## Mean nearest-neighbour distance and density of states near the Fermi level of crystals that contain titanium

The table below lists the mean nearest-neighbour distance and density of states near the Fermi level of 10 crystals that contain titanium, which we calculate with SCAN in VASP. The column for mean atomic mass comes from the formula alone.

| crystal | mean nearest-neighbour distance (Å) | DOS within 0.2 eV of the Fermi level (states/eV per atom) | mean atomic mass (u) |
|---|---|---|---|
| TiW4 (R-3m) | 2.69 | 0.397 | 157 |
| TiSi (Pnma) | 2.47 | 0.274 | 38 |
| TiIr2W (P4/mmm) | 2.71 | 0.707 | 154 |
| MgTi4InC2 (P-6m2) | 2.35 | 0.525 | 44 |
| Ti4AlCN4 (R3m) | 2.10 | 0.305 | 29 |
| TiMo (CsCl type) | 2.73 | 1.700 | 72 |
| TiGa3 (Cu3Au type) | 2.79 | 0.504 | 64 |
| TiS2 (P4_2/mnm) | 2.37 | 0.072 | 37 |
| ZrTiN2 (P-6m2) | 2.19 | 0.276 | 42 |
| TiWSi4 (Amm2) | 2.55 | 0.468 | 57 |

The density of states near the Fermi level ranges from 0.072 states/eV per atom for TiS2 to 1.700 states/eV per atom for TiMo. The table shows a tendency for mean atomic mass and density of states near the Fermi level to rise together. One departure is seen for TiW4, whose mean atomic mass of 157 u is higher than the 44 u of MgTi4InC2, while its density of states near the Fermi level of 0.397 states/eV per atom is lower than the 0.525 states/eV per atom of MgTi4InC2. TiSi and Ti4AlCN4 likewise go against it. With 38 u, TiSi has a higher mean atomic mass than Ti4AlCN4 with 29 u, yet the density of states near the Fermi level of TiSi (0.274 states/eV per atom) is lower than that of Ti4AlCN4 (0.305 states/eV per atom).